Exercise: density, minimum direct gap and volume per atom for a set of crystals that contain beryllium

The table below lists the density, minimum direct gap and volume per atom of 13 crystals that contain beryllium, all calculated with r2SCAN in VASP 6.6.1.

```
crystal,density (g/cm³),minimum direct gap (eV),volume per atom (Å³)
BePb2SeS2 (P3m1),5.774,1.50,27.154
Zn2BeCdTe2Se2 (Cmm2),5.410,1.67,25.527
BeCd5Se3S3 (P3m1),4.945,1.23,25.302
MgBeCd2S4 (P3m1),3.652,2.24,21.961
Zn3BeSe4 (R3m),5.056,2.29,21.392
MgBeHgS3 (P3m1),4.379,1.68,20.863
ZnBeSe2 (I-42d),4.870,3.16,19.805
Zn3Be2HgS6 (P3m1),4.474,1.35,18.778
Zn2BeSeS2 (Imm2),4.189,3.19,18.688
Be3HgSeS3 (P3m1),4.762,0.58,17.558
BeS (rock salt),2.744,4.60,12.425
MgBe2N2 (P-3m1),3.084,5.87,7.576
BeO (zinc blende),3.024,8.49,6.866
```

Crystals with a larger minimum direct gap tend, on the whole, to have a lower density. Compare Zn2BeCdTe2Se2 with Be3HgSeS3. The minimum direct gap of Zn2BeCdTe2Se2 is larger (1.67 eV against 0.58 eV), while its density is higher (5.410 g/cm³ against 4.762 g/cm³). Of all the crystals listed, BeO has the largest minimum direct gap (8.49 eV) and Be3HgSeS3 the smallest (0.58 eV). Of the crystals listed, 8 contain sulfur. Their mean minimum direct gap is 2.05 eV, against 4.30 eV for the others.